## Crystals of two elements compared by densities of states near the Fermi level

None of the values in this table are measured. The densities of states near the Fermi level of these 11 crystals of two elements come from LDA calculations carried out in Quantum ESPRESSO 7.5. Before these calculations, the structures had been relaxed with PBE, which is not the method used for the values here. One column is not a result of the calculations at all: the mean atomic mass is given by the formula.

| crystal | structure | mean atomic mass (u) | DOS within 0.2 eV of the Fermi level (states/eV per atom) |
|---|---|---|---|
| ScHf5 | P-62m | 156.2 | 0.7 |
| HfCd | P4/nmm | 145.4 | 0.6 |
| PtSn2 | fluorite | 144.2 | 0.4 |
| In4Ag | Ccce | 113.4 | 0.4 |
| WC | NiAs type | 97.9 | 0.3 |
| Ni3Te2 | P2_1/m | 86.3 | 0.9 |
| Zn3In2 | R-3m | 85.2 | 0.3 |
| NiSe | NiAs type | 68.8 | 0.7 |
| NbN | WC type | 53.5 | 0.1 |
| Ti2N | rutile | 36.6 | 0.5 |
| VN | NiAs type | 32.5 | 0.5 |

For this set of crystals, density of states near the Fermi level and mean atomic mass appear to be unrelated. If we sort the table by density of states near the Fermi level, Ni3Te2 comes out on top with 0.9 states/eV per atom and NbN at the bottom with 0.1 states/eV per atom.